## Longitudinal speed of sound and Young's modulus of crystals of space group C2/m that contain sulfur

I ran PET-OMAD-S calculations in UPET for 9 crystals of space group C2/m that contain sulfur and collected their longitudinal speed of sound and Young's modulus in the table below. I derived the mean atomic mass from each formula. It is not an output of the calculations.

```
crystal         longitudinal speed of sound (km/s)  Young's modulus (GPa)  mean atomic mass (u)
Cd3Pb9Te6Se4S2                                3.02                     52                139.48
TiSn3Se4S4                                    3.65                     56                 70.68
AlGa2Cu3S6                                    5.04                     57                 45.79
GeSn3Se2S6                                    4.01                     66                 64.92
Na2LiY3S6                                     5.05                     70                 42.67
GeSnSeS3                                      4.20                     72                 61.08
MgCuS2                                        5.22                     73                 37.99
Ge4TeSe2S                                     4.29                     84                 76.02
Sc6As2S                                       5.76                    116                 50.18
```

In general, a higher Young's modulus goes with a higher longitudinal speed of sound in this set, with some exceptions. Not every crystal fits. Compared with AlGa2Cu3S6, GeSnSeS3 has a higher Young's modulus (72 GPa versus 57 GPa) but a lower longitudinal speed of sound (4.20 km/s versus 5.04 km/s). I find the highest Young's modulus for Sc6As2S, 116 GPa, and the lowest Young's modulus for Cd3Pb9Te6Se4S2, 52 GPa. Some of these crystals exist only on paper, and calculations like these do not show which of them can be made.